**Computed formation energy, density and mean nearest-neighbour distance for crystals that contain bismuth**

The table below gives formation energy, density and mean nearest-neighbour distance for 14 crystals that contain bismuth. All values were obtained from PBE+D3(BJ) calculations carried out in the unnamed code.

| crystal | formation energy (eV/atom) | density (g/cm³) | mean nearest-neighbour distance (Å) |
|---|---|---|---|
| ZnBi2 (I4/mmm) | 0.1384 | 10.464 | 3.036 |
| BiSbTe2 (P3m1) | −0.1500 | 7.507 | 3.059 |
| Bi2Sb4Te9 (Cm) | −0.1593 | 7.056 | 3.044 |
| InBiSb2Te6 (R3m) | −0.1809 | 6.987 | 3.023 |
| Bi7Br3 (C2/m) | −0.1870 | 8.540 | 2.997 |
| Bi8Te9 (R-3m) | −0.2071 | 8.167 | 3.101 |
| Bi3Te2Se (P3m1) | −0.2426 | 8.297 | 3.049 |
| Bi2Sb2Te3Se3 (C2/m) | −0.2519 | 7.126 | 2.904 |
| Bi3SbTe3Se3 (Cm) | −0.2784 | 7.471 | 2.928 |
| BiSbSe3 (Cm) | −0.2846 | 7.037 | 2.718 |
| Bi2IBr (C2/m) | −0.5570 | 6.936 | 3.004 |
| Bi2I5Br (Cm) | −0.8169 | 5.682 | 3.022 |
| NaBiO2 (P4mm) | −1.2788 | 7.208 | 2.248 |
| TiBiO3 (R-3) | −2.0997 | 7.476 | 1.999 |

The formation energy and the mean nearest-neighbour distance broadly rise together: a higher formation energy usually goes with a larger mean nearest-neighbour distance. An example that departs from the trend is ZnBi2. Its formation energy of 0.1384 eV/atom lies above the −0.2071 eV/atom of Bi8Te9, yet its mean nearest-neighbour distance is smaller: 3.036 Å against 3.101 Å. The largest mean nearest-neighbour distance in the table belongs to Bi8Te9 (3.101 Å), and the smallest to TiBiO3 (1.999 Å).